Crystals with the zinc-blende structure: minimum direct gaps

This table holds calculated minimum direct gaps for 20 crystals with the zinc-blende structure. The method is PBE0, and the program is PySCF 2.15.1. Structures were relaxed beforehand with PBEsol. The mean atomic mass is not a calculated result. It follows from the formula.

| crystal | mean atomic mass (u) | minimum direct gap (eV) |
|---|---|---|
| BN | 12 | 11.31 |
| LiBr | 43 | 6.93 |
| BP | 21 | 5.14 |
| BAs | 43 | 4.85 |
| BSb | 66 | 4.44 |
| ScN | 29 | 4.40 |
| MgTe | 76 | 3.75 |
| AlAs | 51 | 3.62 |
| GaN | 42 | 3.58 |
| CuI | 95 | 2.91 |
| ZnTe | 96 | 2.79 |
| AgBr | 94 | 2.66 |
| CdS | 72 | 2.61 |
| CuBr | 72 | 2.39 |
| InP | 73 | 2.01 |
| CdSe | 96 | 1.92 |
| TiC | 30 | 1.77 |
| HfC | 95 | 1.60 |
| HgSe | 140 | 0.68 |
| HgTe | 164 | 0.64 |

The minimum direct gap is largest for BN, at 11.31 eV, and smallest for HgTe, at 0.64 eV. The minimum direct gap is mostly smaller where the mean atomic mass is higher.

Against this tendency, the mean atomic mass of MgTe exceeds that of TiC (76 u against 30 u), while its minimum direct gap is larger: 3.75 eV against 1.77 eV. For the 4 crystals that contain boron, the mean minimum direct gap comes to 6.44 eV. The remaining crystals give 2.77 eV. In the series BN 11.31 eV, BP 5.14 eV, BAs 4.85 eV, BSb 4.44 eV, one element moves down its group and the minimum direct gap falls at each step.